# Crystals of space group Imm2 that contain selenium, computed density, lattice parameter c and mean nearest-neighbour distance

The table below lists the density, lattice parameter c and mean nearest-neighbour distance of 9 crystals of space group Imm2 that contain selenium, calculated with GFN1-xTB in tblite 0.8.0. The mean atomic mass is not a product of the calculations. It is fixed by the chemical formula.

| crystal | density (g/cm³) | c (Å) | mean nearest-neighbour distance (Å) | mean atomic mass (u) |
|---|---|---|---|---|
| Mo3SnSe8 | 7.1 | 6.12 | 2.5648 | 87 |
| TaMo3Se8 | 7.8 | 5.83 | 2.5678 | 92 |
| WMo3Se8 | 7.7 | 5.82 | 2.5589 | 92 |
| NbMo3Se8 | 7.3 | 5.81 | 2.5586 | 84 |
| NbWMo2Se8 | 8.0 | 5.75 | 2.5424 | 92 |
| W3MoSe8 | 9.3 | 5.72 | 2.5260 | 107 |
| W3MoSe2S6 | 7.9 | 5.59 | 2.4338 | 83 |
| WSeS | 9.1 | 5.59 | 2.4480 | 98 |
| VW3Se2S6 | 7.8 | 5.51 | 2.4019 | 79 |

- The lattice parameter c ranges from 5.51 Å for VW3Se2S6 to 6.12 Å for Mo3SnSe8.
- There is a general tendency for the mean nearest-neighbour distance to be larger in crystals whose lattice parameter c is larger.
- Mo3SnSe8 and TaMo3Se8 run against this tendency. Mo3SnSe8 has the larger lattice parameter c of the two (6.12 Å against 5.83 Å), yet its mean nearest-neighbour distance is smaller (2.5648 Å against 2.5678 Å).
- The 3 crystals that contain sulfur have a mean lattice parameter c of 5.56 Å, the remaining ones a mean of 5.84 Å.

The calculations say nothing about whether all of these crystals can be made. Some of them have not been made and exist only as proposals.